Computed values of work function, surface energy and band gap for films that contain sulfur

Calculated values of the work function, surface energy and band gap are given below for 12 films that contain sulfur. They were obtained with PBEsol, using Quantum ESPRESSO.

```
crystal         crystal structure    film  work function (eV)  surface energy (J/m²)  band gap (eV)
LiNiSeS(11-20)               P3m1   3.5 Å               5.372                    0.5           0.00
NiS(11-20)                    R3m  18.8 Å               5.249                    0.8           0.00
PdSeS(001)                 P2_1/c  11.1 Å               5.090                    0.7           0.00
RuS2(100)                    Pnnm   9.0 Å               5.019                    2.0           0.00
NbPS(001)                    Immm   6.0 Å               5.016                    1.6           0.00
NiCuSe2S2(110)               P2/m  11.6 Å               5.013                    0.3           0.00
MgNi4S6(0001)                 R-3   5.3 Å               4.847                    1.0           0.00
ReTeS(001)                  F-43m  15.0 Å               4.767                    0.6           0.00
ZnSiCS(11-20)                 R3m   4.9 Å               4.639                    1.3           0.00
PbS(110)                rock salt  18.8 Å               4.194                    0.5           0.00
Sn5Se4S(11-20)               R-3m   6.3 Å               4.192                    0.5           0.00
Zr2CS(11-20)             P6_3/mmc   6.8 Å               3.371                    2.5           0.00
```

The work function and the surface energy do not appear to be related in any clear way for the crystals listed here. At one end of the range lies Zr2CS(11-20), with a surface energy of 2.5 J/m², and at the other end lies NiCuSe2S2(110), with a surface energy of 0.3 J/m².